Crystals of four elements: maximum zone-centre phonon frequency without LO shift and elastic constant C12

The table below lists the maximum zone-centre phonon frequency without LO shift and elastic constant C12 of 9 crystals of four elements, all calculated with PET-OMAD-S in UPET 0.3.1.

| crystal | structure | max. phonon at Γ, no LO shift (cm⁻¹) | C12 (GPa) |
|---|---|---|---|
| BaGaSiH | P3m1 | 1114.6 | 29.93 |
| Hf2TaC2N | P3m1 | 644.5 | 139.53 |
| GeSnPbC | P3m1 | 592.3 | 46.47 |
| ZnAlPS | R3m | 454.2 | 51.32 |
| InCu6AuS4 | R-3 | 259.3 | 59.13 |
| Ga3In2AuAs6 | P3m1 | 253.6 | 42.53 |
| SrAgTeF | P4/nmm | 249.1 | 35.08 |
| CuAgPdSb | P3m1 | 202.6 | 90.32 |
| Ga3In2AuBi6 | P3m1 | 171.7 | 28.66 |

As for the maximum zone-centre phonon frequency without LO shift, the two ends of the range are marked by BaGaSiH with 1114.6 cm⁻¹ and by Ga3In2AuBi6 with 171.7 cm⁻¹. The elastic constant C12 and the maximum zone-centre phonon frequency without LO shift do not appear to be related in any clear way for these crystals.